### Results for formation energy, density and volume per atom of crystals of space group P3m1

The formation energy, density and volume per atom of 14 crystals of space group P3m1 have been calculated with PET-OMat-S+D3(BJ), using UPET. The results are collected in the following table.

| crystal | formation energy (eV/atom) | density (g/cm³) | volume per atom (Å³) |
|---|---|---|---|
| GaInTe2 | −0.286 | 5.64 | 32.366 |
| ZnCd3Te2Se2 | −0.424 | 5.63 | 30.050 |
| Zr3SnSe7S | −1.141 | 5.53 | 24.448 |
| Ga3SbAs2 | −0.194 | 5.35 | 24.893 |
| GeSn4Se5S5 | −0.393 | 5.20 | 23.478 |
| Zn3CdTe2S2 | −0.493 | 5.20 | 25.080 |
| In2SeS | −0.539 | 5.11 | 27.683 |
| Sn4Se3S5 | −0.472 | 5.06 | 23.829 |
| AlBSb2 | 0.345 | 5.03 | 23.223 |
| Zn2SeS | −0.751 | 4.77 | 21.050 |
| BaBeSe2 | −0.847 | 4.45 | 28.402 |
| SiC | −0.311 | 3.24 | 10.268 |
| MgSiN2 | −1.005 | 3.09 | 10.796 |
| Al2SeS | −0.773 | 3.00 | 22.858 |

Crystals with a larger volume per atom tend to have a higher density as well. This tendency is not followed by BaBeSe2 and GeSn4Se5S5. Although BaBeSe2 has the larger volume per atom (28.402 Å³, compared with 23.478 Å³ for GeSn4Se5S5), its density of 4.45 g/cm³ is lower than the 5.20 g/cm³ of GeSn4Se5S5. Density equals the mean atomic mass divided by the volume per atom. A factor of 1.6605 is applied to convert from u per Å³ to g/cm³. For GaInTe2 a volume per atom of 32.366 Å³ was obtained, the largest in the set, and for SiC one of 10.268 Å³, the smallest. For the 3 entries that contain tellurium, the mean volume per atom comes to 29.165 Å³. The other entries give a mean of 21.903 Å³. The volume per atom is nearly the same for AlBSb2 (23.223 Å³) and Al2SeS (22.858 Å³), but the density differs clearly: 5.03 g/cm³ against 3.00 g/cm³.